# Results for crystals of three elements: effective hole mass and minimum direct gap

We calculated the effective hole mass and minimum direct gap of 18 crystals of three elements with PBE. The runs were done in FLEUR MaX-R8.1. The table below collects the results.

<table>
<tr><th>crystal</th><th>hole mass (mₑ)</th><th>minimum direct gap (eV)</th></tr>
<tr><td>K3IBr2 (P-3m1)</td><td>1.536</td><td>3.7</td></tr>
<tr><td>KLuS2 (R-3m)</td><td>0.511</td><td>3.2</td></tr>
<tr><td>Al2GaN3 (Immm)</td><td>0.728</td><td>2.7</td></tr>
<tr><td>Al3As2P (P3m1)</td><td>0.266</td><td>2.0</td></tr>
<tr><td>ScInN2 (Pmmn)</td><td>0.592</td><td>1.8</td></tr>
<tr><td>PbTiO3 (cubic perovskite)</td><td>0.445</td><td>1.7</td></tr>
<tr><td>GaAgO2 (P6_3/mmc)</td><td>1.491</td><td>1.7</td></tr>
<tr><td>Al3As2P (Imm2)</td><td>0.268</td><td>1.6</td></tr>
<tr><td>TiSiO4 (P-42_1m)</td><td>1.935</td><td>1.6</td></tr>
<tr><td>CaPbO2 (Pmma)</td><td>0.373</td><td>1.6</td></tr>
<tr><td>Mg6HgS7 (R-3m)</td><td>0.855</td><td>1.3</td></tr>
<tr><td>ZnPbTe2 (P3m1)</td><td>0.482</td><td>1.0</td></tr>
<tr><td>Al3Sb2As (Imm2)</td><td>0.177</td><td>1.0</td></tr>
<tr><td>ZnRh2O4 (spinel)</td><td>2.348</td><td>0.9</td></tr>
<tr><td>Ga2Ge2O7 (Fd-3m)</td><td>1.552</td><td>0.9</td></tr>
<tr><td>Mg4SnN4 (P-43m)</td><td>2.142</td><td>0.7</td></tr>
<tr><td>GaBP2 (P-4m2)</td><td>0.261</td><td>0.3</td></tr>
<tr><td>YAlN2 (P-6m2)</td><td>0.174</td><td>0.3</td></tr>
</table>

The minimum direct gap and the effective hole mass show no clear relation in this table. We separate the 5 crystals that contain aluminium from the rest. Their mean effective hole mass is 0.323 mₑ, against 1.117 mₑ for the others.